Using GPAW and SCAN, the densities of states near the Fermi level were calculated for 7 crystals that contain sulfur. The results are tabulated below. Before these calculations, all structures were relaxed with r2SCAN. The mean atomic mass column follows from the formula of each crystal and is included for reference.

```
crystal	structure	DOS within 0.2 eV of the Fermi level (states/eV per atom)	mean atomic mass (u)
Na4SrCS	P-6m2	0.19	32
In2TeS	R-3m	0.48	97
ZnCu3S4	P-43m	0.66	48
Cu2TeS	I-42d	0.65	72
ZnPbS2	P4mm	0.09	84
Pd4S	P-42_1c	0.51	92
Y2NbTe2S	P-3m1	0.71	93
```

Of all entries, Y2NbTe2S shows the highest density of states near the Fermi level (0.71 states/eV per atom). At the other end stands ZnPbS2, with 0.09 states/eV per atom. The density of states near the Fermi level and the mean atomic mass appear to be unrelated for the crystals considered here. For the 3 entries that contain tellurium, the density of states near the Fermi level averages 0.61 states/eV per atom. The corresponding mean for the other entries is 0.36 states/eV per atom.